Using r2SCAN+D3(BJ) in VASP, we calculated the degree of spin polarisation near the Fermi level, mean nearest-neighbour distance and maximum atomic spin moment of 7 crystals that contain sulfur, and the results are listed below. Unlike the other columns, the mean atomic mass comes straight from the formula rather than from the calculations.

```
crystal    structure  degree of spin polarisation (%)  mean nearest-neighbour distance (Å)  mean atomic mass (u)  max. spin moment of an atom (μB)
VP2S6             R3                            100.0                                2.067                    34                             1.392
VS2         P6_3/mmc                             55.3                                2.351                    38                             1.006
VSnSe2S2          Pm                             70.4                                2.462                    65                             1.333
NbReSe2S2      P-6m2                             30.3                                2.489                    84                             0.578
VPtTe2S2        P2/m                             45.0                                2.492                    94                             1.669
VSnSe2S2        P3m1                             75.9                                2.518                    65                             1.387
VReTe2S2       P-6m2                             16.4                                2.537                    93                             1.050
```

- There is a general tendency for the degree of spin polarisation near the Fermi level to be lower in crystals whose mean atomic mass is higher.
- Exceptions exist. For VSnSe2S2 (P3m1), the mean atomic mass is 65 u and the degree of spin polarisation near the Fermi level 75.9 %, for VS2 they are 38 u and 55.3 %, so the mean atomic mass of VSnSe2S2 (P3m1) is higher while its degree of spin polarisation near the Fermi level is higher.
- The highest degree of spin polarisation near the Fermi level in the table belongs to VP2S6 (100.0 %). The lowest degree of spin polarisation near the Fermi level belongs to VReTe2S2 (16.4 %).